Crystals with the Heusler structure that contain silver: Fermi velocity and density of states near the Fermi level

The values in this table are Fermi velocity and density of states near the Fermi level for 14 crystals with the Heusler structure that contain silver, calculated in GPAW at the PBEsol level. Unlike the other columns, the mean atomic mass does not depend on the calculations. It is given by the formula.

```
crystal,mean Fermi velocity (×10⁵ m/s),mean atomic mass (u),DOS within 0.2 eV of the Fermi level (states/eV per atom)
CoAg2Sn,2.521,98,1.203
LaMgAg2,4.200,95,0.877
ScCdAg2,5.207,93,0.620
ScInAg2,6.216,94,0.387
MnAg2Si,6.667,75,0.338
KAg2Sb,6.893,94,0.155
Li2AgBi,7.281,83,0.312
AgPd2Bi,7.673,132,0.369
LuInAg2,7.766,126,0.332
LiAg2Bi,7.776,108,0.175
Ag2PdSn,9.351,110,0.348
Li2AgGe,10.085,49,0.293
AlCu2Ag,12.526,65,0.263
Mg2CdAg,12.615,67,0.275
```

The highest density of states near the Fermi level in the table belongs to CoAg2Sn (1.203 states/eV per atom), and the lowest to KAg2Sb (0.155 states/eV per atom). If you compare Fermi velocities and densities of states near the Fermi level, the crystals with the higher Fermi velocities mostly have the lower densities of states near the Fermi level. An example that does not fit is Ag2PdSn against KAg2Sb: 9.351 ×10⁵ m/s against 6.893 ×10⁵ m/s in Fermi velocity, but 0.348 states/eV per atom against 0.155 states/eV per atom in density of states near the Fermi level, so the density of states near the Fermi level of Ag2PdSn is higher.